Calculated minimum direct gap, energy above the bulk, effective hole mass and layer spacing of sheets that contain selenium

This table summarizes minimum direct gap, energy above the bulk, effective hole mass and layer spacing of 9 sheets that contain selenium, as computed at the r2SCAN+D3(BJ) level with VASP 6.6.1.

<table>
<tr><th>crystal</th><th>form</th><th>minimum direct gap (eV)</th><th>energy above the bulk (J/m²)</th><th>hole mass (mₑ)</th><th>layer spacing (Å)</th></tr>
<tr><td>Ga3In3Te2Se4</td><td>2 layers</td><td>1.46</td><td>0.25</td><td>2.346</td><td>8.57</td></tr>
<tr><td>In4Te2SeS</td><td>2 layers</td><td>1.09</td><td>0.26</td><td>0.266</td><td>8.63</td></tr>
<tr><td>In6Se5S</td><td>2 layers</td><td>1.57</td><td>0.26</td><td>3.675</td><td>8.42</td></tr>
<tr><td>GaInTeSe</td><td>2 layers</td><td>1.49</td><td>0.27</td><td>2.644</td><td>8.49</td></tr>
<tr><td>Sn2SeS3</td><td>3 layers</td><td>1.30</td><td>0.30</td><td>0.477</td><td>6.06</td></tr>
<tr><td>Sn4TeSe4S3</td><td>2 layers</td><td>0.95</td><td>0.31</td><td>0.435</td><td>6.30</td></tr>
<tr><td>SnSe2</td><td>4 layers</td><td>1.27</td><td>0.31</td><td>0.447</td><td>6.24</td></tr>
<tr><td>SiSeS</td><td>3 layers</td><td>1.36</td><td>0.35</td><td>0.402</td><td>6.01</td></tr>
<tr><td>Zr2Se3S</td><td>2 layers</td><td>0.88</td><td>0.35</td><td>0.216</td><td>6.13</td></tr>
</table>

With 8.63 Å, the layer spacing of In4Te2SeS is the largest in the set. At the other end, SiSeS has 6.01 Å. Crystals with a higher energy above the bulk tend to have a smaller layer spacing. An exception is Sn4TeSe4S3, whose energy above the bulk of 0.31 J/m² exceeds that of Sn2SeS3 (0.30 J/m²), yet whose layer spacing (6.30 Å) is larger than that of Sn2SeS3 (6.06 Å). A mean layer spacing of 8.53 Å is found for the 4 crystals that contain indium. The remaining crystals average 6.15 Å.